Computed net spin moment per atom, density of states near the Fermi level, work function and mean nearest-neighbour distance, films that contain tellurium

For 6 films that contain tellurium, the table gives the net spin moment per atom, density of states near the Fermi level, work function and mean nearest-neighbour distance as calculated with PBEsol in the unnamed plane-wave code.

| crystal | crystal structure | film | net moment per atom (μB) | DOS within 0.2 eV of the Fermi level (states/eV per atom) | work function (eV) | mean nearest-neighbour distance (Å) |
|---|---|---|---|---|---|---|
| Mn2TeSe(11-20) | R3m | 8.5 Å | 2.4 | 0.49 | 4.82 | 2.520 |
| Cr3Te4(110) | C2/m | 7.5 Å | 1.4 | 0.38 | 4.68 | 2.632 |
| Mn4P3Te(100) | – | 10 Å, Te at the surface | 1.0 | 0.76 | 4.50 | 2.312 |
| FeCoTe2(100) | Imm2 | 9.8 Å | 0.4 | 0.86 | 4.57 | 2.454 |
| MnCoTeC(100) | Pmn2_1 | 8.8 Å | 0.3 | 0.75 | 4.61 | 2.012 |
| CrIn2TeO8(010) | Cmmm | 6.9 Å | 0.2 | 0.29 | 6.24 | 1.957 |

The work function ranges from 4.50 eV for Mn4P3Te(100) to 6.24 eV for CrIn2TeO8(010). In most cases, a higher density of states near the Fermi level goes together with a smaller work function. The tendency does not hold for Mn2TeSe(11-20) and Cr3Te4(110). With 0.49 states/eV per atom against 0.38 states/eV per atom, Mn2TeSe(11-20) has the higher density of states near the Fermi level, yet its work function (4.82 eV) is larger than that of Cr3Te4(110) (4.68 eV).